The following 7 crystals that contain iron are listed with their volume per atom and formation energy, as calculated in VASP 6.6.1 with PBE+U. Mean atomic mass is fixed by the formula and is not a calculated quantity.

```
crystal      structure  mean atomic mass (u)  volume per atom (Å³)  formation energy (eV/atom)
K5Mn2FeO6        I-42d                  32.7                  19.2                      -1.651
Cr2Fe3O8          Cmce                  30.7                  11.4                      -1.732
KFeSn3O8            Cm                  44.5                  13.8                      -2.024
NaFeBO3           C2/c                  22.9                  10.9                      -2.215
MnFeBO4           Pnma                  26.5                  10.5                      -2.234
MnFeSiO4    P2_12_12_1                  29.0                  11.7                      -2.441
BaFe2Si2O8       P-3c1                  33.3                  16.1                      -2.729
```

Volume per atom ranges from 10.5 Å³ for MnFeBO4 to 19.2 Å³ for K5Mn2FeO6. The table shows a tendency toward a higher mean atomic mass in crystals with a larger volume per atom. One exception: K5Mn2FeO6, with volume per atom 19.2 Å³, has a mean atomic mass of 32.7 u, while KFeSn3O8, with volume per atom 13.8 Å³, has 44.5 u. So K5Mn2FeO6 has the larger volume per atom but its mean atomic mass is lower.